### Crystals of three elements: calculated band gaps

The band gaps of 16 crystals of three elements were calculated with B3LYP, using VASP, and are collected in the table. Structural relaxation preceded the calculations and was carried out with LDA. Unlike the other quantities, the mean atomic mass is obtained from the formula rather than from the calculations.

```json
[
  {"crystal": "CaTiO3 (cubic perovskite)", "band gap (eV)": 3.75, "mean atomic mass (u)": 27.2},
  {"crystal": "Hf2SiN4 (Pm)", "band gap (eV)": 3.75, "mean atomic mass (u)": 63.0},
  {"crystal": "Si2GeN4 (P1)", "band gap (eV)": 5.94, "mean atomic mass (u)": 26.4},
  {"crystal": "SrTiO3 (cubic perovskite)", "band gap (eV)": 3.69, "mean atomic mass (u)": 36.7},
  {"crystal": "ZrHfO4 (Cmmm)", "band gap (eV)": 5.71, "mean atomic mass (u)": 55.6},
  {"crystal": "Si5GeN8 (I-4)", "band gap (eV)": 5.72, "mean atomic mass (u)": 23.2},
  {"crystal": "ScInSe3 (P6_3/mmc)", "band gap (eV)": 1.35, "mean atomic mass (u)": 79.3},
  {"crystal": "SnPbO3 (Amm2)", "band gap (eV)": 3.17, "mean atomic mass (u)": 74.8},
  {"crystal": "ZnSiN2 (R3m)", "band gap (eV)": 2.58, "mean atomic mass (u)": 30.4},
  {"crystal": "Cs2HgF4 (I4/mmm)", "band gap (eV)": 4.04, "mean atomic mass (u)": 77.5},
  {"crystal": "SnSiO4 (Cmmm)", "band gap (eV)": 4.60, "mean atomic mass (u)": 35.1},
  {"crystal": "ScTaO4 (P-4m2)", "band gap (eV)": 4.46, "mean atomic mass (u)": 48.3},
  {"crystal": "SrHfO3 (cubic perovskite)", "band gap (eV)": 5.73, "mean atomic mass (u)": 62.8},
  {"crystal": "HfSi7C8 (P3m1)", "band gap (eV)": 2.32, "mean atomic mass (u)": 29.4},
  {"crystal": "GeSnO4 (Cmmm)", "band gap (eV)": 3.41, "mean atomic mass (u)": 42.6},
  {"crystal": "NaSbO3 (R3c)", "band gap (eV)": 3.33, "mean atomic mass (u)": 38.5}
]
```

Among the entries, the largest band gap belongs to Si2GeN4, at 5.94 eV, and the smallest to ScInSe3, at 1.35 eV. In this set, band gap and mean atomic mass do not appear to be related in any clear way. Although the band gap of ZrHfO4 (5.71 eV) is close to that of Si5GeN8 (5.72 eV), the mean atomic mass is 55.6 u for ZrHfO4 and 23.2 u for Si5GeN8. The mean band gap is 5.02 eV among the 3 crystals that contain germanium and 3.73 eV among the remainder.